### Table of density, net spin moment per atom and volume per atom: crystals of two elements

Here we compare 8 crystals of two elements by their density, net spin moment per atom and volume per atom. The values are not measured but calculated, with PBE in VASP 6.6.1. The mean atomic mass is not a result of the calculations. It follows directly from the chemical formula.

| crystal | structure | density (g/cm³) | mean atomic mass (u) | net moment per atom (μB) | volume per atom (Å³) |
|---|---|---|---|---|---|
| NiO | Cmc2_1 | 5.7 | 37.3 | 0.0 | 10.9 |
| Co7Si4 | P-6m2 | 7.0 | 47.7 | 0.2 | 11.3 |
| NiRh | P4/nmm | 10.7 | 80.8 | 0.3 | 12.6 |
| Ni3Cu | R-3m | 8.9 | 59.9 | 0.4 | 11.1 |
| CoRh | Imma | 10.5 | 80.9 | 1.1 | 12.7 |
| Fe3O4 | F-43m | 5.1 | 33.1 | 1.3 | 10.8 |
| MnCo7 | P4/mmm | 8.6 | 58.4 | 1.9 | 11.3 |
| TbO2 | fluorite | 8.3 | 63.6 | 2.3 | 12.7 |

On the whole, the volume per atom is larger where the mean atomic mass is higher, though the tendency is not without exceptions. The tendency has exceptions. One is Ni3Cu, which has a higher mean atomic mass than Co7Si4 (59.9 u against 47.7 u) but a volume per atom of 11.1 Å³, smaller than the 11.3 Å³ of Co7Si4.